**Project table of crystals of space group Cmmm that contain oxygen with minimum optical phonon frequency, formation energy and volume per atom**

For this entry we calculated the minimum optical phonon frequency, formation energy and volume per atom of 15 crystals of space group Cmmm that contain oxygen, using PBE as implemented in the unnamed plane-wave code.

| crystal | min. optical phonon at Γ (cm⁻¹) | formation energy (eV/atom) | volume per atom (Å³) |
|---|---|---|---|
| Ba4SrZr5O15 | -66.0 | -3.275 | 14.990 |
| ZrTiO4 | -215.8 | -3.159 | 11.848 |
| NaLaZr2O6 | -122.5 | -3.132 | 13.857 |
| Ba4MgZr5O15 | -212.3 | -3.124 | 14.831 |
| Ba2SrTi3O9 | -212.8 | -3.105 | 12.724 |
| HfNbO4 | 107.2 | -2.906 | 12.482 |
| CaZr2PbO6 | -116.7 | -2.827 | 13.984 |
| Ba3Ti2SnO9 | -275.6 | -2.782 | 13.502 |
| Zr2Sn3O10 | 66.1 | -2.302 | 12.822 |
| TaWO4 | 124.1 | -2.171 | 11.619 |
| SnSiO4 | 142.1 | -1.966 | 10.201 |
| TiRuO4 | -100.2 | -1.938 | 10.788 |
| InPO4 | -158.9 | -1.479 | 10.327 |
| Sn3PbO8 | 87.9 | -1.399 | 13.094 |
| PbC3O8 | -615.7 | 0.059 | 10.378 |

The minimum optical phonon frequency ranges from -615.7 cm⁻¹ for PbC3O8 up to 142.1 cm⁻¹ for SnSiO4. In this table, the formation energy and the minimum optical phonon frequency show no clear relation to each other. A negative number in this phonon table stands for an imaginary frequency. When one appears, the structure is not stable in this form.